Results for crystals that contain nickel: electron–phonon coupling constant and c-axis Drude plasma energy

All values below come from PBEsol calculations in the unnamed plane-wave code and give the electron–phonon coupling constant and c-axis Drude plasma energy of 16 crystals that contain nickel.

```
crystal   structure  electron–phonon coupling λ  c-axis Drude plasma energy (eV)
InNi2Au      P4/mmm                         0.1                             4.19
NiPdGe       P4/nmm                         0.1                             3.22
ZnNi         P4/mmm                         0.1                             7.91
NiCu         P4/mmm                         0.1                             5.30
Ni2Si        I4/mmm                         0.2                             8.30
Ta2Al3Ni       R-3m                         0.2                             3.80
Al2Ni         P-3m1                         0.3                             6.39
ZrNi2Si2     I4/mmm                         0.3                             6.34
HfNi2Si2     I4/mmm                         0.3                             6.56
Ni4Mo          I4/m                         0.3                             3.73
NiIr3        P4/mmm                         0.3                             6.91
Mg2Ni3B        R-3m                         0.4                             5.43
NiAuSn2       P-3m1                         0.4                             4.96
NiRu2         P-62m                         0.5                             5.34
Al3Ni2Pt     P4/mmm                         0.6                             6.27
Al2NiPt      P4/mmm                         0.7                             6.78
```

- Sorted by electron–phonon coupling constant, the crystals show no clear pattern in c-axis Drude plasma energy.
- The 3 crystals that contain silicon have a mean c-axis Drude plasma energy of 7.07 eV, the rest 5.40 eV.
- The c-axis Drude plasma energy is highest for Ni2Si, at 8.30 eV, and lowest for NiPdGe, at 3.22 eV.